Computed volume per atom and density for a set of crystals of three elements

For 10 crystals of three elements, we report the volume per atom and density as obtained from calculations with PBE, run in the unnamed plane-wave code. The mean atomic mass is included for reference and comes from the formula, not from the calculations.

| crystal | mean atomic mass (u) | volume per atom (Å³) | density (g/cm³) |
|---|---|---|---|
| CdCu3O4 (P-43m) | 45.9 | 16.29 | 4.677 |
| Ga3AsN2 (P-3m1) | 52.0 | 12.96 | 6.663 |
| NaWF3 (cubic perovskite) | 52.8 | 13.43 | 6.526 |
| Be2TeI (P-6m2) | 68.1 | 20.89 | 5.416 |
| SnBi2O5 (I-4m2) | 77.1 | 15.33 | 8.348 |
| Rb2GeBr6 (P-3m1) | 80.3 | 37.06 | 3.599 |
| MgIr2H2 (P6/mmm) | 82.2 | 10.96 | 12.441 |
| AlTlP (P6_3/mmc) | 87.4 | 21.61 | 6.718 |
| YSb3As4 (Pm-3m) | 94.2 | 26.22 | 5.967 |
| Hf2Ti2Ge3 (P-6m2) | 95.8 | 28.34 | 5.614 |

The density is highest for MgIr2H2, with 12.441 g/cm³, and lowest for Rb2GeBr6, with 3.599 g/cm³. Looking at the volume per atom and the density side by side, one tends to fall as the other rises: a larger volume per atom mostly comes with a lower density.

One departure from this trend is YSb3As4: its volume per atom of 26.22 Å³ is larger than that of CdCu3O4 (16.29 Å³), yet its density, 5.967 g/cm³, is higher than the 4.677 g/cm³ of CdCu3O4. The atoms of YSb3As4 are heavier on average than those of CdCu3O4, at 94.2 u against 45.9 u. This is the entire reason why YSb3As4 is the denser crystal even though its volume per atom is larger, because density is the mean atomic mass divided by the volume per atom. Another case of this kind involves SnBi2O5 and Ga3AsN2. With 15.33 Å³, the volume per atom of SnBi2O5 is larger than the 12.96 Å³ found for Ga3AsN2, and yet the density of SnBi2O5 (8.348 g/cm³) is higher than that of Ga3AsN2 (6.663 g/cm³). Density is the mean atomic mass divided by the volume per atom, so SnBi2O5 can be denser than Ga3AsN2 while having the larger volume per atom, provided its atoms are heavy enough. This is the case here, with a mean atomic mass of 77.1 u for SnBi2O5 against 52.0 u for Ga3AsN2.